### Results for point defects in crystals that contain silicon: substitution energy and distance to the site's neighbours

This table gives the substitution energy and distance to the site's neighbours of 12 point defects in crystals that contain silicon. The values are results of calculations with r2SCAN in VASP 6.6.1.

<table>
<tr><th>crystal</th><th>crystal structure</th><th>defect</th><th>substitution energy (eV)</th><th>mean distance to neighbours (Å)</th></tr>
<tr><td>TaSi3C4</td><td>P3m1</td><td>N-doped, cell of 32 atoms</td><td>-0.8</td><td>1.942</td></tr>
<tr><td>SrSi2</td><td>P4_132</td><td>As-doped, cell of 24 atoms</td><td>-0.2</td><td>2.522</td></tr>
<tr><td>CoNiPdSi6</td><td>P3m1</td><td>Ru-doped, cell of 36 atoms</td><td>-0.2</td><td>2.413</td></tr>
<tr><td>Si2Ge3Sn</td><td>Pmn2_1</td><td>Al-doped, cell of 24 atoms</td><td>0.1</td><td>2.462</td></tr>
<tr><td>Si11Sn</td><td>P3m1</td><td>P-doped, cell of 48 atoms</td><td>0.3</td><td>2.364</td></tr>
<tr><td>SiGe2</td><td>P3m1</td><td>Sb-doped, cell of 24 atoms</td><td>1.1</td><td>2.609</td></tr>
<tr><td>Si3Sn</td><td>P-4m2</td><td>Bi-doped, cell of 32 atoms</td><td>1.2</td><td>2.674</td></tr>
<tr><td>SnSiO4</td><td>Cmmm</td><td>In-doped, cell of 24 atoms</td><td>2.1</td><td>2.102</td></tr>
<tr><td>SiC</td><td>zinc blende</td><td>V-doped, cell of 54 atoms</td><td>2.2</td><td>1.962</td></tr>
<tr><td>TiSiO4</td><td>F-43m</td><td>Al-doped, cell of 24 atoms</td><td>2.6</td><td>1.740</td></tr>
<tr><td>MoSi2</td><td>P6_222</td><td>Sb-doped, cell of 27 atoms</td><td>3.1</td><td>2.722</td></tr>
<tr><td>GeSiC2</td><td>P-4m2</td><td>As-doped, cell of 32 atoms</td><td>3.5</td><td>2.239</td></tr>
</table>

The substitution energy spans a range from -0.8 eV for N-doped TaSi3C4 to 3.5 eV for As-doped GeSiC2. The table gives no sign of a clear link between the distance to the site's neighbours and the substitution energy.